For 20 crystals that contain magnesium, the effective electron mass, volume per atom and effective hole mass were calculated with LAK, using VASP, and are given below. The mean atomic mass in the table was not a result of the calculations but followed from the formula.

| crystal | mean atomic mass (u) | electron mass (mₑ) | volume per atom (Å³) | hole mass (mₑ) |
|---|---|---|---|---|
| MgO (rock salt) | 20.15 | 0.37 | 9.282 | 0.92 |
| Mg2TiGeO6 (R3) | 26.51 | 1.66 | 10.134 | 1.65 |
| Mg2P2O7 (C2/m) | 20.23 | 0.46 | 10.643 | 2.21 |
| MgF2 (rutile) | 20.77 | 0.52 | 10.718 | 2.88 |
| MgO (P4_2/mnm) | 20.15 | 0.38 | 12.380 | 2.05 |
| Mg4SeO3 (Pm-3m) | 28.02 | 0.30 | 12.606 | 0.73 |
| La2MgO4 (I4/mmm) | 52.30 | 0.57 | 13.870 | 1.92 |
| Sr4MgCdSi4O14 (P-4) | 34.31 | 0.49 | 14.510 | 2.90 |
| MgSnO2 (P2_1/m) | 43.75 | 0.67 | 16.840 | 1.50 |
| MgS2 (Pa-3) | 29.48 | 0.78 | 19.160 | 1.05 |
| MgZn3S4 (Pmm2) | 43.59 | 0.24 | 20.919 | 0.52 |
| SrMgS2 (R-3m) | 44.01 | 0.47 | 22.576 | 0.55 |
| MgBrF (P6_3/mmc) | 41.07 | 0.38 | 22.852 | 1.59 |
| Mg5SeS4 (I-4m2) | 32.87 | 0.30 | 23.371 | 1.07 |
| MgZnSe2 (P-4m2) | 61.91 | 0.19 | 25.153 | 0.45 |
| MgZnSe2 (R3m) | 61.91 | 0.18 | 25.163 | 0.42 |
| MgZnSe2 (P3m1) | 61.91 | 0.18 | 25.187 | 0.45 |
| CsMgBr3 (P6_3/mmc) | 79.39 | 0.32 | 32.871 | 1.38 |
| BaMg2Sb2 (P-3m1) | 85.89 | 0.36 | 33.626 | 0.28 |
| BaMgTe4 (P2_1/c) | 112.01 | 0.46 | 38.420 | 0.58 |

A mean effective electron mass of 0.20 mₑ was found for the 4 crystals that contain zinc, compared with 0.53 mₑ for the remaining ones. In most cases, a larger effective electron mass went with a larger effective hole mass. The tendency did not hold for MgS2 and MgO (P4_2/mnm). MgS2 had an effective electron mass of 0.78 mₑ and an effective hole mass of 1.05 mₑ, while MgO (P4_2/mnm) had 0.38 mₑ and 2.05 mₑ, so the larger effective electron mass came with the smaller effective hole mass.